### Calculated mean nearest-neighbour distance and surface energy of films with (100) faces that contain silicon

The following table gathers 11 films with (100) faces that contain silicon, together with their mean nearest-neighbour distance and surface energy as calculated at the PET-OMat-S level in UPET.

| crystal | crystal structure | film | mean nearest-neighbour distance (Å) | surface energy (J/m²) |
|---|---|---|---|---|
| Si7C(100) | C2/m | 7.5 Å | 2.08 | −0.107 |
| Hf2Si(100) | I4/mcm | 6.5 Å | 2.68 | 2.360 |
| ThOs2Si2(100) | I4/mmm | 8.4 Å | 2.52 | 2.089 |
| NiPdSiGe(100) | Pmn2_1 | 7.0 Å | 2.34 | 1.220 |
| CoNiSi2(100) | P2_1 | 8.8 Å | 2.27 | 1.775 |
| LaIr2Si2(100) | P4/nmm | 6.3 Å | 2.55 | 1.407 |
| LaSi2(100) | I4_1/amd | 6.5 Å | 2.61 | 0.954 |
| LaIrSi3(100) | I4mm | 4.3 Å | 2.54 | 1.243 |
| Hf2SiC(100) | Pmn2_1 | 4.8 Å | 2.23 | 2.154 |
| TiSiGe(100) | Fdd2 | 3.7 Å | 2.51 | 1.552 |
| NiRuSi2(100) | P2_1 | 13.7 Å | 2.35 | 2.280 |

Knowing the mean nearest-neighbour distance of a crystal here tells you little about its surface energy, since the two show no clear connection. Although the mean nearest-neighbour distance of NiPdSiGe(100) (2.34 Å) is close to that of NiRuSi2(100) (2.35 Å), the surface energy is 1.220 J/m² for NiPdSiGe(100) and 2.280 J/m² for NiRuSi2(100).